# Crystals of space group R-3m: computed Fermi velocity and density of states near the Fermi level

The following Fermi velocity and density of states near the Fermi level of 7 crystals of space group R-3m were calculated with Elk at the LDA level. Before these calculations, all structures had been relaxed with PBE+D3(BJ). Unlike the other columns, the mean atomic mass follows directly from the formula.

| crystal | mean Fermi velocity (×10⁵ m/s) | DOS within 0.2 eV of the Fermi level (states/eV per atom) | mean atomic mass (u) |
|---|---|---|---|
| S | 15.00 | 0.441 | 32.06 |
| PtTe | 7.98 | 0.492 | 161.34 |
| Ca2N | 4.35 | 0.318 | 31.39 |
| Ca2P | 2.67 | 0.711 | 37.04 |
| Ca2O | 2.38 | 0.528 | 32.05 |
| MoCl | 2.37 | 1.021 | 65.70 |
| ScCl | 0.91 | 1.759 | 40.20 |

The Fermi velocity of S, 15.00 ×10⁵ m/s, is the highest Fermi velocity listed, while that of ScCl, 0.91 ×10⁵ m/s, is the lowest Fermi velocity. Where the density of states near the Fermi level is higher, the Fermi velocity is mostly lower. Compare S with Ca2N: the density of states near the Fermi level is 0.441 states/eV per atom against 0.318 states/eV per atom, while the Fermi velocity is 15.00 ×10⁵ m/s against 4.35 ×10⁵ m/s, so the Fermi velocity of S is higher despite its higher density of states near the Fermi level.